# Crystals of space group P4/nmm: band gaps

For 9 crystals of space group P4/nmm, I give the band gaps below. These are calculated values, obtained with LDA as implemented in VASP 6.6.1. Before these calculations, all structures were relaxed with PBE+D3(BJ). Mean atomic masses come from the chemical formulas and are not part of the computed results.

```
crystal  mean atomic mass (u)  band gap (eV)
SrBiS2F                  75.9           0.75
WSe3                    105.2           0.00
BaBiS2F                  85.9           0.77
ZnSnO2                   54.0           1.27
CuSnO2                   53.6           0.00
SnO                      67.4           0.00
CaSnF4                   39.1           3.38
CaPbF4                   53.9           4.05
FeS                      44.0           0.00
```

ZnSnO2 and CaPbF4 share almost the same mean atomic mass, at 54.0 u and 53.9 u, but their band gap differs, 1.27 eV for ZnSnO2 and 4.05 eV for CaPbF4. I find no clear link between the mean atomic mass and the band gap for these crystals.

Band gaps calculated with LDA are usually smaller than measured ones.